The table below lists the formation energy, net spin moment per atom, degree of spin polarisation near the Fermi level and mean nearest-neighbour distance of 15 crystals that contain chromium, all calculated at the LDA level with SIESTA.

| crystal | structure | formation energy (eV/atom) | net moment per atom (μB) | degree of spin polarisation (%) | mean nearest-neighbour distance (Å) |
|---|---|---|---|---|---|
| CrSb2 | Pnnm | 0.18 | 0.67 | 93 | 2.6418 |
| MnCr3Te4 | P2/m | 0.17 | 1.71 | 12 | 2.7330 |
| CrCdTe2 | R3m | 0.14 | 1.00 | 100 | 2.6802 |
| CrGeTe2 | Pnnm | 0.14 | 1.00 | 93 | 2.8269 |
| Cr2SbTe2 | P6_3/mmc | 0.07 | 1.07 | 45 | 2.6538 |
| CrCdSe2 | R3m | -0.15 | 1.00 | 100 | 2.5006 |
| VCrTe4 | P2/m | -0.16 | 0.57 | 67 | 2.6613 |
| MnCr3Se4 | P2/m | -0.16 | 1.67 | 15 | 2.5377 |
| NbCrTe4 | P2/m | -0.22 | 0.37 | 4 | 2.6926 |
| CrCdS2 | R3m | -0.43 | 1.00 | 100 | 2.3656 |
| NbCrSe4 | Cmmm | -0.47 | 0.43 | 26 | 2.4556 |
| MgCrPCl | R3m | -0.66 | 1.00 | 62 | 2.4789 |
| NbCrS4 | Cmmm | -0.94 | 0.33 | 16 | 2.2981 |
| NbCrO4 | Cmmm | -2.74 | 0.49 | 70 | 1.9404 |
| Sr2CrO4 | I4/mmm | -3.03 | 0.26 | 86 | 2.0529 |

The formation energy ranges from -3.03 eV/atom for Sr2CrO4 to 0.18 eV/atom for CrSb2. Taken as a whole, the table shows the formation energy increasing with the mean nearest-neighbour distance, albeit not in every case. Compare NbCrTe4 with CrSb2. With 2.6926 Å against 2.6418 Å, NbCrTe4 has a larger mean nearest-neighbour distance, yet its formation energy of -0.22 eV/atom is lower than the 0.18 eV/atom of CrSb2.